Computed mean nearest-neighbour distance and surface energy of films with (10-10) faces

Calculations with LDA in the unnamed plane-wave code were carried out for 12 films with (10-10) faces. The table lists the resulting mean nearest-neighbour distance and surface energy.

| crystal | crystal structure | film | mean nearest-neighbour distance (Å) | surface energy (J/m²) |
|---|---|---|---|---|
| Pd2Si(10-10) | P-62m | 22.2 Å | 2.41 | 1.873 |
| TiS(10-10) | NiAs type | 11.0 Å | 2.38 | 1.471 |
| CoRe3(10-10) | P6_3/mmc | 9.2 Å | 2.57 | 3.759 |
| GaCuO2(10-10) | P6_3/mmc | 5.1 Å | 1.83 | 0.918 |
| TaN(10-10) | P-62m | 16.3 Å | 2.06 | 3.156 |
| BaMg2(10-10) | P6_3/mmc | 5.6 Å | 3.22 | 0.560 |
| AlAs(10-10) | wurtzite | 6.9 Å | 2.39 | 0.780 |
| WMo2(10-10) | CdI2 type | 15.3 Å | 2.61 | 3.457 |
| Nb2CN(10-10) | R-3m | 3.6 Å | 2.05 | 2.841 |
| CdO(10-10) | wurtzite | 9.3 Å | 2.10 | 0.953 |
| WN(10-10) | wurtzite | 9.9 Å | 1.97 | 1.566 |
| InP(10-10) | wurtzite | 3.6 Å | 2.46 | 0.578 |

The mean nearest-neighbour distance ranged from 1.83 Å for GaCuO2(10-10) to 3.22 Å for BaMg2(10-10). No clear relation between the mean nearest-neighbour distance and the surface energy was found in this table.